# Elastic constant C11 and transverse speed of sound across crystals that contain potassium

The table lists elastic constant C11 and transverse speed of sound for 12 crystals that contain potassium. We compute every value with SevenNet-l3i5, running SevenNet 0.13.0.

| crystal | structure | C11 (GPa) | transverse speed of sound (km/s) |
|---|---|---|---|
| K2NbSbO6 | Fm-3m | 360 | 4.7 |
| KLaHf2O6 | P4/mmm | 309 | 3.4 |
| KLaTi2O6 | Fm-3m | 306 | 4.4 |
| KGdRu2O6 | P4/mmm | 287 | 3.0 |
| KLaZr2O6 | P4/mmm | 286 | 3.9 |
| KNaTaNbO6 | R3 | 229 | 2.3 |
| KNaNb2O6 | R3m | 201 | 2.3 |
| RbKCd2F6 | Fm-3m | 106 | 2.3 |
| K2CaF4 | I4/mmm | 80 | 2.9 |
| KCuCl2 | P4/mmm | 43 | 2.0 |
| K3SbO3 | I-43m | 40 | 2.0 |
| RbKBr2 | P4/mmm | 36 | 1.4 |

Of all these crystals, RbKBr2 shows the lowest transverse speed of sound at 1.4 km/s, while K2NbSbO6 reaches 4.7 km/s, the highest transverse speed of sound here. Elastic constant C11 and transverse speed of sound tend to move together here: a higher elastic constant C11 usually comes with a higher transverse speed of sound.

KNaTaNbO6 breaks this: its elastic constant C11 is 229 GPa against 80 GPa for K2CaF4, so it has the higher elastic constant C11, yet its transverse speed of sound of 2.3 km/s is lower than the 2.9 km/s of K2CaF4. Among these crystals, 3 contain lanthanum. Their transverse speed of sound averages 3.9 km/s, compared with 2.5 km/s for the others.